Computed elastic constant C11 and density of states near the Fermi level for crystals that contain barium

Below are r2SCAN values of elastic constant C11 and density of states near the Fermi level for 11 crystals that contain barium, all calculated with VASP.

```
crystal	structure	C11 (GPa)	DOS within 0.2 eV of the Fermi level (states/eV per atom)
BaMgSi	P4/nmm	83	0.09
BaFeO3	cubic perovskite	252	0.13
Ba2WMoO6	Fm-3m	330	0.15
BaPbO3	cubic perovskite	234	0.23
BaRuO3	cubic perovskite	305	0.26
Ba2PdWO6	Fm-3m	101	0.32
BaNb2PbO6	Fm-3m	338	0.33
Ba2TiMoO6	Fm-3m	325	0.35
BaSbPO2	P4/mmm	192	0.45
BaAlSn	P-6m2	97	0.45
BaIn3	Cu3Au type	58	0.59
```

The values of density of states near the Fermi level scatter without a clear dependence on elastic constant C11. BaMgSi sits at the bottom of the density of states near the Fermi level range with 0.09 states/eV per atom, and BaIn3 at the top with 0.59 states/eV per atom.